The density of states near the Fermi level and lattice parameter a of crystals of space group Pm-3m

Calculations with RPBE in VASP give the density of states near the Fermi level and lattice parameter a of the 6 crystals of space group Pm-3m listed in the table below. The mean atomic mass in the table is not a result of the calculations. It follows directly from the formula.

| crystal | DOS within 0.2 eV of the Fermi level (states/eV per atom) | a (Å) | mean atomic mass (u) |
|---|---|---|---|
| Mn3AlC | 0.84 | 3.8306 | 40.76 |
| Te | 0.60 | 3.2278 | 127.60 |
| Co3InN | 0.56 | 3.8816 | 61.13 |
| Al3NiN | 0.27 | 3.9411 | 30.73 |
| Ti4C3N | 0.23 | 4.3389 | 30.19 |
| Sc3HfN4 | 0.15 | 4.5441 | 46.17 |

Of all the crystals in the table, Mn3AlC has the highest density of states near the Fermi level, 0.84 states/eV per atom, and Sc3HfN4 the lowest, 0.15 states/eV per atom. The density of states near the Fermi level tends to run against the lattice parameter a. Crystals whose lattice parameter a is larger mostly show a lower density of states near the Fermi level, though not in every case. Mn3AlC is an exception: its lattice parameter a is larger than that of Te (3.8306 Å against 3.2278 Å), yet its density of states near the Fermi level is higher, 0.84 states/eV per atom against 0.60 states/eV per atom. A similar lattice parameter a does not mean a similar density of states near the Fermi level, as Mn3AlC and Co3InN show. Their lattice parameter a is 3.8306 Å and 3.8816 Å, their density of states near the Fermi level 0.84 states/eV per atom and 0.56 states/eV per atom.